In this example we consider 16 crystals of space group Amm2 that contain platinum. For each of them the formation energy, bulk modulus and mean nearest-neighbour distance were calculated at the PET-OMat-S level using UPET, and the results are collected in the following table.

```
crystal      formation energy (eV/atom)  bulk modulus (GPa)  mean nearest-neighbour distance (Å)
La2AuPt3Sn4                     -0.7705               93.45                                 2.84
Mn2Fe2Ni3Pt                     -0.0799              138.21                                 2.53
Fe3Ni5Pt4                       -0.1760              148.64                                 2.55
Pd5PtGe3                        -0.5192              151.26                                 2.54
AgAu2Pd2Pt                      -0.0466              151.31                                 2.83
CuAuPt4Sn2                      -0.2544              155.37                                 2.78
Pd4Pt2Ge3                       -0.5045              159.77                                 2.54
Fe2Co2NiPt                      -0.0723              167.17                                 2.53
PdPt5Ge3                        -0.3784              172.55                                 2.52
TiAl2CoPt2                      -0.7605              175.59                                 2.60
Co2Pt4Ge3                       -0.2740              176.70                                 2.44
Pd4Pt2Si3                       -0.7120              182.77                                 2.46
Co5PtSi3                        -0.3694              185.72                                 2.27
Ni2Pt4Si3                       -0.6294              192.76                                 2.37
PtIrRuMo3                       -0.1318              257.71                                 2.74
Cr3Pt2Re3                       -0.1302              258.15                                 2.56
```

We find no clear connection between mean nearest-neighbour distance and formation energy among these crystals. Although Pd5PtGe3 and Fe2Co2NiPt have almost equal mean nearest-neighbour distance, 2.54 Å and 2.53 Å, their values of formation energy are clearly different, -0.5192 eV/atom and -0.0723 eV/atom.